Calculated defect formation energy and maximum shift of a host atom for hydrogen interstitials

Below are the defect formation energy and maximum shift of a host atom of 8 hydrogen interstitials. All values were calculated with PET-MAD-S 1.6 using UPET.

```json
[
  {"crystal": "GaN", "crystal structure": "wurtzite", "defect": "H interstitial, +1% biaxial strain in the (0001) plane, cell of 37 atoms", "defect formation energy (eV)": 1.205, "max. shift of a host atom (Å)": 0.722},
  {"crystal": "Si7Sn", "crystal structure": "R3m", "defect": "H interstitial, cell of 33 atoms", "defect formation energy (eV)": 1.276, "max. shift of a host atom (Å)": 0.264},
  {"crystal": "YSe", "crystal structure": "rock salt", "defect": "H interstitial, cell of 33 atoms", "defect formation energy (eV)": -0.024, "max. shift of a host atom (Å)": 0.238},
  {"crystal": "TaW3Si8", "crystal structure": "C2/m", "defect": "H interstitial, cell of 37 atoms", "defect formation energy (eV)": 0.858, "max. shift of a host atom (Å)": 0.162},
  {"crystal": "LaS", "crystal structure": "rock salt", "defect": "H interstitial, cell of 33 atoms", "defect formation energy (eV)": -0.162, "max. shift of a host atom (Å)": 0.142},
  {"crystal": "ZnAgPt2", "crystal structure": "Pmmm", "defect": "H interstitial, +1% biaxial strain in the (100) plane, cell of 33 atoms", "defect formation energy (eV)": 0.097, "max. shift of a host atom (Å)": 0.115},
  {"crystal": "Zr6ZnSb2", "crystal structure": "P-62m", "defect": "H interstitial, cell of 28 atoms", "defect formation energy (eV)": -0.746, "max. shift of a host atom (Å)": 0.064},
  {"crystal": "HfB2", "crystal structure": "P6/mmm", "defect": "H interstitial, +1.6% biaxial strain in the (0001) plane, cell of 25 atoms", "defect formation energy (eV)": 1.303, "max. shift of a host atom (Å)": 0.044}
]
```

Across these crystals, the defect formation energy does not follow the maximum shift of a host atom in any obvious direction. Defects are taken as neutral throughout, and atoms are exchanged with the pure elements when computing their energies.